## Computed values of formation energy and band gap for crystals of space group R3 that contain germanium

I used Quantum ESPRESSO with PBE to calculate the formation energy and band gap of 9 crystals of space group R3 that contain germanium. The table collects the results. No calculation was needed for the mean atomic mass, since the formula fixes it.

```
crystal     formation energy (eV/atom)  mean atomic mass (u)  band gap (eV)
Si12Ge3C                         0.252                    35           0.00
Co3PdSi3Ge                      -0.371                    55           0.00
Ru8Si7Ge                        -0.580                    67           0.20
CsKGeH6O6                       -1.299                    23           3.84
CrCuGe2O6                       -1.389                    36           0.37
Mg2SiGeO6                       -2.394                    25           4.44
Mg2TiGeO6                       -2.510                    27           3.19
Mg2ZrGeO6                       -2.565                    31           3.85
Mg2HfGeO6                       -2.604                    40           3.81
```

One element changes down its group in Mg2TiGeO6 3.19 eV, Mg2ZrGeO6 3.85 eV, Mg2HfGeO6 3.81 eV, and the band gap follows no single direction. The band gap and the formation energy tend to move in opposite directions, with some exceptions. One deviation concerns Mg2SiGeO6 and Mg2HfGeO6: with 4.44 eV against 3.81 eV, Mg2SiGeO6 has the larger band gap, yet its formation energy, -2.394 eV/atom, is higher than the -2.604 eV/atom of Mg2HfGeO6. In band gap, CsKGeH6O6 and Mg2ZrGeO6 are almost equal, at 3.84 eV and 3.85 eV. In formation energy they are not, at -1.299 eV/atom and -2.565 eV/atom. I expect the band gaps from PBE to be smaller than measured ones, as is usual for this method. Calculations of this kind do not show whether all of these crystals can be made, and some of them exist only on paper.